Calculated maximum shift of a host atom and outward shift of the neighbours for nitrogen vacancies in crystals that contain nitrogen

Here are the maximum shift of a host atom and outward shift of the neighbours for 14 nitrogen vacancies in crystals that contain nitrogen. All values were calculated with MACE-MPA-0+D3(BJ), using MACE.

| crystal | crystal structure | defect | max. shift of a host atom (Å) | mean outward shift of neighbours (Å) |
|---|---|---|---|---|
| InN | wurtzite | N vacancy, cell of 35 atoms | 0.2 | -0.146 |
| Cu3N | ReO3 type | N vacancy, cell of 31 atoms | 0.1 | -0.119 |
| Si2GeN4 | P2_1/m | N vacancy (site 2 of 4), cell of 27 atoms | 0.3 | -0.115 |
| ScAl2GaN4 | Pm | N vacancy (next to 1 Al, 1 Ga and 2 Sc), +3% biaxial strain in the (010) plane, cell of 31 atoms | 0.3 | -0.101 |
| InAlN2 | P3m1 | N vacancy (next to 1 Al and 3 In), cell of 35 atoms | 0.2 | -0.099 |
| Al2GaN3 | P3m1 | N vacancy (site 1 of 6), cell of 47 atoms | 0.1 | -0.090 |
| Si3Ge3N8 | P-6 | N vacancy (next to 3 Si), cell of 27 atoms | 0.1 | -0.087 |
| Zr3Sn3N8 | R-3m | N vacancy (next to 3 Sn and 1 Zr), cell of 27 atoms | 0.1 | -0.082 |
| Al5InN6 | Cm | N vacancy (site 5 of 6), cell of 23 atoms | 0.1 | -0.045 |
| Si5GeN8 | R-3m | N vacancy (next to 4 Si), cell of 27 atoms | 0.1 | 0.026 |
| Sc3AlN4 | Pm-3m | N vacancy (next to 6 Sc), cell of 31 atoms | 0.1 | 0.078 |
| HfNCl | Pmmn | N vacancy, cell of 23 atoms | 0.2 | 0.107 |
| AlAuC2N4 | C2/m | N vacancy (site 1 of 2), cell of 23 atoms | 0.6 | 0.152 |
| ZrHf2N4 | Cmcm | N vacancy (next to 3 Hf and 2 Zr), cell of 41 atoms | 0.2 | 0.161 |

The maximum shift of a host atom does not follow the outward shift of the neighbours in any obvious pattern here. The smallest outward shift of the neighbours belongs to the N vacancy in InN, at -0.146 Å. The largest belongs to the N vacancy in ZrHf2N4, at 0.161 Å.